Fermi velocities of crystals of the WC type

Calculations with WC in Quantum ESPRESSO gave the Fermi velocities of 8 crystals of the WC type shown in the table. Structure relaxation was carried out with PBE prior to the calculations reported here. Unlike the other columns, mean atomic mass does not come from the calculations but from the formula.

| crystal | mean Fermi velocity (×10⁵ m/s) | mean atomic mass (u) |
|---|---|---|
| WN | 7.01 | 98.92 |
| GaN | 4.94 | 41.87 |
| CoRh | 3.67 | 80.92 |
| NbC | 3.63 | 52.46 |
| NbAs | 3.30 | 83.91 |
| CoPd | 3.28 | 82.68 |
| NbP | 3.23 | 61.94 |
| CoCu | 3.21 | 61.24 |

Fermi velocity: maximum 7.01 ×10⁵ m/s for WN, minimum 3.21 ×10⁵ m/s for CoCu. No clear dependence of Fermi velocity on mean atomic mass is apparent in these data.